# A data brief on crystals that contain oxygen: band gaps

The table below gives the band gaps of 9 crystals that contain oxygen, calculated with PBEsol+D3(BJ) in GPAW 26.7.0. These calculations start from structures that had already been relaxed with PBE. Unlike the other columns, the mean atomic mass is taken from the formula, not calculated.

| crystal | structure | band gap (eV) | mean atomic mass (u) |
|---|---|---|---|
| InI3O9 | P6_3 | 3.3 | 49.19 |
| AlI3O9 | P6_3 | 3.2 | 42.44 |
| SiGeO4 | Cmmm | 2.4 | 27.45 |
| Cs6I4O | R-3c | 1.9 | 120.10 |
| SnO2 | rutile | 0.6 | 50.24 |
| Zn3CdO4 | P-43m | 0.2 | 46.57 |
| CuAgO | Cmme | 0.2 | 62.47 |
| Al2CO | Ima2 | 0.0 | 20.49 |
| In3Ag5O4 | C2/m | 0.0 | 78.98 |

On average, the band gap is 2.8 eV for the 3 crystals that contain iodine, and 0.6 eV for the rest. There is no clear connection between the mean atomic mass and the band gap of these crystals. Band gaps calculated with PBEsol+D3(BJ) are usually smaller than measured ones.